**Data brief on crystals that contain germanium: Poisson's ratio and elastic constant C33**

The table holds calculated Poisson's ratio and elastic constant C33 for 9 crystals that contain germanium. All runs used PBEsol in VASP.

| crystal | structure | Poisson's ratio | C33 (GPa) |
|---|---|---|---|
| LuIn2Ge | P4/mmm | 0.32 | 99.66 |
| Co3IrSi3Ge | R3 | 0.32 | 399.73 |
| CsGeF3 | R3c | 0.34 | 35.19 |
| Ge2C | I4_1/amd | 0.31 | 191.20 |
| Ge2Sn | I4_1/amd | 0.25 | 88.95 |
| SiGePb6O2 | P4/mmm | 0.34 | 113.35 |
| MgGeS3 | R-3 | 0.31 | 119.80 |
| GeCO4 | I-4 | 0.24 | 101.31 |
| GeSn2C | P-4m2 | 0.29 | 120.12 |

Across this table, knowing the Poisson's ratio says little about the elastic constant C33. The crystals that contain carbon, 3 in number, average 0.28 in Poisson's ratio, while the rest average 0.31.